### Crystals of space group I-42d: band gap, formation energy and maximum atomic spin moment

I ran PBE calculations in Quantum ESPRESSO 7.5 on 6 crystals of space group I-42d, and the table below collects their band gap, formation energy and maximum atomic spin moment. The column for mean atomic mass is derived from each formula, not computed. PBE usually gives band gaps smaller than those measured.

| crystal | band gap (eV) | mean atomic mass (u) | formation energy (eV/atom) | max. spin moment of an atom (μB) |
|---|---|---|---|---|
| KNiO2 | 0.289 | 32 | −1.031 | 1.27 |
| VS2 | 0.000 | 38 | −0.633 | 0.98 |
| CrS2 | 0.000 | 39 | −0.374 | 1.90 |
| MnCdS2 | 1.430 | 58 | −0.650 | 3.93 |
| MnCdSe2 | 1.194 | 81 | −0.549 | 4.06 |
| MnCdTe2 | 1.390 | 106 | −0.304 | 4.15 |

I see no consistent direction for the band gap in the series MnCdS2 1.430 eV, MnCdSe2 1.194 eV, MnCdTe2 1.390 eV, where one element moves down its group. Where the band gap is larger, the maximum atomic spin moment is usually larger too. I note an exception in KNiO2 and CrS2. The band gap is 0.289 eV for KNiO2 and 0.000 eV for CrS2, and the maximum atomic spin moment is 1.27 μB and 1.90 μB, so the maximum atomic spin moment of KNiO2 is smaller. For the 3 entries that contain cadmium, the mean band gap comes to 1.338 eV. For the others it is 0.096 eV.